Point defects in crystals that contain silicon: calculated change in volume per atom and distance to the site's neighbours

The following values of change in volume per atom and distance to the site's neighbours were obtained from PET-MAD-S 1.6 calculations in UPET 0.3.1 for 10 point defects in crystals that contain silicon.

| crystal | crystal structure | defect | change in volume (%) | mean distance to neighbours (Å) |
|---|---|---|---|---|
| TaSiC2 | P6_3mc | B-doped, cell of 32 atoms | -1.7 | 1.810 |
| Hf2Ni2Si3 | Cmcm | As-doped, cell of 28 atoms | 0.7 | 2.394 |
| HfTi3Si4 | Pm | 25% Al | 2.9 | 2.654 |
| TaIrSi | Pnma | 12.5% Ga | 0.8 | 2.616 |
| Pd2Si | P-62m | 11.1% Ga | 0.7 | 2.532 |
| Ta2Si | I4/mcm | 12.5% As | 0.3 | 2.645 |
| Ta3SiC4 | P-43m | 8.33% Ga | -0.5 | 2.078 |
| Si6GeC5 | Cm | 5.56% Ga | 0.4 | 1.947 |
| NbNiSi | half-Heusler | Hf-doped, cell of 24 atoms | 0.6 | 2.469 |
| Mo3Si | Fm-3m | In-doped, cell of 32 atoms | 2.0 | 2.763 |

On the whole, a larger change in volume per atom goes together with a larger distance to the site's neighbours in this table. One exception concerns As-doped Hf2Ni2Si3 and Ta2Si with 12.5% As. The change in volume per atom is larger for As-doped Hf2Ni2Si3 (0.7 %) than for Ta2Si with 12.5% As (0.3 %), while the distance to the site's neighbours of As-doped Hf2Ni2Si3, at 2.394 Å, is smaller than that of Ta2Si with 12.5% As, at 2.645 Å.

The mean change in volume per atom is -0.6 % for the 3 crystals that contain carbon and 1.1 % for the others. The change in volume per atom ranges from -1.7 % for B-doped TaSiC2 to 2.9 % for HfTi3Si4 with 25% Al.